The densities of states near the Fermi level of 9 crystals of two elements were determined by PBEsol calculations in VASP 6.6.1 and are presented below. Structural relaxation preceded the present calculations and was carried out with LDA. Values of the mean atomic mass follow from the formula of each crystal and are not calculation results.

| crystal | DOS within 0.2 eV of the Fermi level (states/eV per atom) | mean atomic mass (u) |
|---|---|---|
| MgSc7 (P-6m2) | 1.9 | 42.37 |
| MnNi (R-3m) | 1.6 | 56.82 |
| Mn3Co4 (R-3m) | 1.6 | 57.22 |
| Hf2Ta3 (C2/m) | 1.3 | 179.97 |
| Co2Pd (CdI2 type) | 0.8 | 74.76 |
| Mo2B (I4/mcm) | 0.7 | 67.57 |
| CoGe (C2/m) | 0.5 | 65.78 |
| GeSn (NiAs type) | 0.5 | 95.67 |
| SiC (NiAs type) | 0.1 | 20.05 |

For the crystals listed, the density of states near the Fermi level shows no evident dependence on the mean atomic mass. The density of states near the Fermi level ranges from 0.1 states/eV per atom for SiC to 1.9 states/eV per atom for MgSc7.